For 13 crystals that contain phosphorus, the table gives the minimum direct gaps that G0W0@PBE calculations in VASP 6.6.1 yield. The crystal structures come from an earlier relaxation with r2SCAN. The calculations do not produce the mean atomic mass. It follows from the formula.

```
crystal    structure  minimum direct gap (eV)  mean atomic mass (u)
GaIn5P6         P3m1                    1.101                    69
InP         wurtzite                    1.139                    73
GaIn3P4         Amm2                    1.150                    67
Ga2AsP          P3m1                    1.459                    61
GaBP2           P3m1                    1.803                    36
B3AsP2         I-4m2                    1.813                    28
AlIn2P3        I-4m2                    1.954                    58
AlGaIn2P4         Cm                    1.954                    56
ZrTiCo2P2      P-4m2                    2.008                    53
B2PN           P-4m2                    2.223                    17
CdP2          Pna2_1                    2.302                    58
BP          wurtzite                    3.613                    21
KPH2SeO3          Cm                    6.618                    25
```

The minimum direct gap and the mean atomic mass tend to move in opposite directions: a larger minimum direct gap usually comes with a lower mean atomic mass. CdP2 runs against this tendency: its minimum direct gap is larger than that of B3AsP2 (2.302 eV against 1.813 eV), yet its mean atomic mass is higher (58 u against 28 u). The results do not tell us whether each of these crystals can be made. Some are known only on paper.